This file holds effective electron mass, effective hole mass and minimum direct gap for 14 crystals that contain aluminium. The values come from LAK calculations run in VASP. Structure relaxation was done with PBEsol prior to the calculations listed here.

<table>
<tr><th>crystal</th><th>structure</th><th>electron mass (mₑ)</th><th>hole mass (mₑ)</th><th>minimum direct gap (eV)</th></tr>
<tr><td>AlGaSbAs</td><td>Pm</td><td>0.10</td><td>0.2</td><td>0.42</td></tr>
<tr><td>AlIn2AsP2</td><td>P3m1</td><td>0.14</td><td>0.3</td><td>1.62</td></tr>
<tr><td>AlIn4P5</td><td>R3m</td><td>0.15</td><td>0.3</td><td>2.00</td></tr>
<tr><td>Al3Sb2P</td><td>I-4m2</td><td>0.27</td><td>0.3</td><td>1.44</td></tr>
<tr><td>AlGa2InO6</td><td>P-3m1</td><td>0.29</td><td>2.1</td><td>3.21</td></tr>
<tr><td>YAl4InN6</td><td>P3m1</td><td>0.32</td><td>0.9</td><td>2.29</td></tr>
<tr><td>AlInO3</td><td>R3c</td><td>0.32</td><td>2.9</td><td>3.38</td></tr>
<tr><td>Al4InAs3P2</td><td>R3m</td><td>0.36</td><td>0.3</td><td>2.03</td></tr>
<tr><td>MgAl2O4</td><td>spinel</td><td>0.39</td><td>2.5</td><td>6.39</td></tr>
<tr><td>Al3BN4</td><td>Pm</td><td>0.39</td><td>0.8</td><td>5.30</td></tr>
<tr><td>YAlO3</td><td>cubic perovskite</td><td>0.48</td><td>0.8</td><td>4.15</td></tr>
<tr><td>Al4Bi2O9</td><td>Pbam</td><td>0.58</td><td>1.8</td><td>3.31</td></tr>
<tr><td>Al7InN8</td><td>P3m1</td><td>0.62</td><td>0.9</td><td>2.11</td></tr>
<tr><td>YAlO3</td><td>Imma</td><td>0.81</td><td>1.0</td><td>5.14</td></tr>
</table>

The table shows a trend. Where the effective electron mass is larger, the minimum direct gap is mostly larger. The trend does not hold for Al7InN8 and AlInO3. Effective electron mass: 0.62 mₑ for Al7InN8, 0.32 mₑ for AlInO3. Minimum direct gap: 2.11 eV for Al7InN8, 3.38 eV for AlInO3. So Al7InN8 has the larger effective electron mass, but its minimum direct gap is smaller. Al4InAs3P2 and AlGa2InO6 are another exception. Al4InAs3P2 has the larger effective electron mass (0.36 mₑ against 0.29 mₑ), but its minimum direct gap is smaller: 2.03 eV against 3.21 eV. Mean effective electron mass: 0.20 mₑ for the 3 crystals that contain arsenic, 0.42 mₑ for the others.